**Net spin moment per atom, degree of spin polarisation near the Fermi level and density of states near the Fermi level of crystals that contain manganese**

The table below lists the net spin moment per atom, degree of spin polarisation near the Fermi level and density of states near the Fermi level of 9 crystals that contain manganese, all calculated with PBE in FLEUR.

| crystal | net moment per atom (μB) | degree of spin polarisation (%) | DOS within 0.2 eV of the Fermi level (states/eV per atom) |
|---|---|---|---|
| MnRuSn4 (I422) | 0.5 | 24 | 0.521 |
| MnNiP (P-62m) | 0.8 | 56 | 0.642 |
| MnCuTe2 (P-3m1) | 1.0 | 25 | 0.473 |
| MnFeNi3Pt3 (P4mm) | 1.2 | 36 | 0.717 |
| Mn3Fe3Sn2 (P-6m2) | 1.5 | 5 | 0.896 |
| Mn4Ni5Pt (P4/mmm) | 1.7 | 6 | 0.850 |
| MnFe3Pd2Pt2 (P4mm) | 1.8 | 49 | 0.677 |
| MnCoPt (P3m1) | 1.8 | 21 | 1.214 |
| MnHg (CsCl type) | 2.0 | 59 | 0.780 |

The density of states near the Fermi level is highest for MnCoPt, at 1.214 states/eV per atom, and lowest for MnCuTe2, at 0.473 states/eV per atom. As a rough rule in this table, the density of states near the Fermi level is higher for crystals whose net spin moment per atom is larger, although not every pair follows it. One pair that goes against the trend is MnFe3Pd2Pt2 and Mn3Fe3Sn2. The net spin moment per atom is 1.8 μB for MnFe3Pd2Pt2 and 1.5 μB for Mn3Fe3Sn2, while the density of states near the Fermi level is 0.677 states/eV per atom and 0.896 states/eV per atom, so the density of states near the Fermi level of MnFe3Pd2Pt2 is lower despite its larger net spin moment per atom.